The table lists Debye temperature, mean nearest-neighbour distance and Poisson's ratio for 12 crystals of space group F-43m. All values were calculated with PET-OMat-S in UPET 0.3.1.

```
crystal      elastic Debye temperature (K)  mean nearest-neighbour distance (Å)  Poisson's ratio
Cr4GeS8                             458.55                                 2.24             0.24
ReTeS                               260.19                                 2.51             0.25
AlMo4Se8                            306.72                                 2.45             0.27
Li2CuSb                             308.50                                 2.74             0.27
AlGaFe4O8                           563.13                                 1.92             0.29
AlCo4W                              444.16                                 2.45             0.31
ZrAg5                               258.18                                 2.87             0.32
ZrVMnOs                             365.10                                 2.69             0.33
CsRbInAgCl6                         168.42                                 2.82             0.34
LuAlNiRe                            249.65                                 2.75             0.36
TiTaAlMo                            282.29                                 2.78             0.39
YMgAuSn                             162.50                                 3.10             0.40
```

Crystals with a larger mean nearest-neighbour distance mostly have a lower Debye temperature. The trend is not strict. One exception is Li2CuSb compared with ReTeS. The mean nearest-neighbour distance of Li2CuSb is larger (2.74 Å against 2.51 Å). Its Debye temperature, 308.50 K, is still higher than the 260.19 K of ReTeS.